Crystals of three elements: minimum optical phonon frequency, maximum zone-centre phonon frequency without LO shift and density

The values below are calculated, not measured. They give the minimum optical phonon frequency, maximum zone-centre phonon frequency without LO shift and density of 14 crystals of three elements, from PET-OMAD-S runs in UPET 0.3.1. Unlike the other columns, the mean atomic mass follows directly from the formula.

| crystal | min. optical phonon at Γ (cm⁻¹) | max. phonon at Γ, no LO shift (cm⁻¹) | mean atomic mass (u) | density (g/cm³) |
|---|---|---|---|---|
| B2PN (R-3m) | -705 | 748.6 | 16.7 | 3.63 |
| K2PbAs2 (Ibam) | 31 | 190.8 | 87.0 | 4.16 |
| VGaO4 (I-4m2) | -311 | 695.6 | 30.8 | 4.69 |
| TiNbSi4 (Amm2) | 159 | 452.4 | 42.2 | 4.92 |
| ZnWS4 (P2/c) | 30 | 439.8 | 62.9 | 5.01 |
| HfSiGe2 (P-4m2) | 46 | 354.5 | 88.0 | 6.09 |
| CdPb4Se5 (I-4m2) | -38 | 166.4 | 133.6 | 6.13 |
| HfSiSe4 (Cmmm) | -56 | 376.3 | 87.1 | 6.34 |
| GaAgO2 (I-42d) | 57 | 713.1 | 52.4 | 6.50 |
| V6SiGe (P-6m2) | -106 | 366.9 | 50.8 | 6.52 |
| ZrSnO4 (P-4m2) | 24 | 660.2 | 45.7 | 6.68 |
| In2Ag2Sb (Cm) | 48 | 138.8 | 113.4 | 8.61 |
| AlWMo2 (P4_2/mmc) | 127 | 349.8 | 100.7 | 11.15 |
| Ta2HgMo (Heusler) | 104 | 178.4 | 164.6 | 15.72 |

The mean atomic mass and the maximum zone-centre phonon frequency without LO shift tend to move in opposite ways. A higher mean atomic mass usually comes with a lower maximum zone-centre phonon frequency without LO shift. TiNbSi4 and GaAgO2 are a counterexample. With 52.4 u against 42.2 u, GaAgO2 has the higher mean atomic mass. But its maximum zone-centre phonon frequency without LO shift is higher: 713.1 cm⁻¹, against 452.4 cm⁻¹ for TiNbSi4. The same happens with ZnWS4 and V6SiGe. Here ZnWS4 has the higher mean atomic mass (62.9 u, while V6SiGe has 50.8 u). Still, ZnWS4 has the higher maximum zone-centre phonon frequency without LO shift: 439.8 cm⁻¹ against 366.9 cm⁻¹.

A negative value in this table marks an imaginary phonon frequency. An imaginary frequency means that the structure is not stable in this form.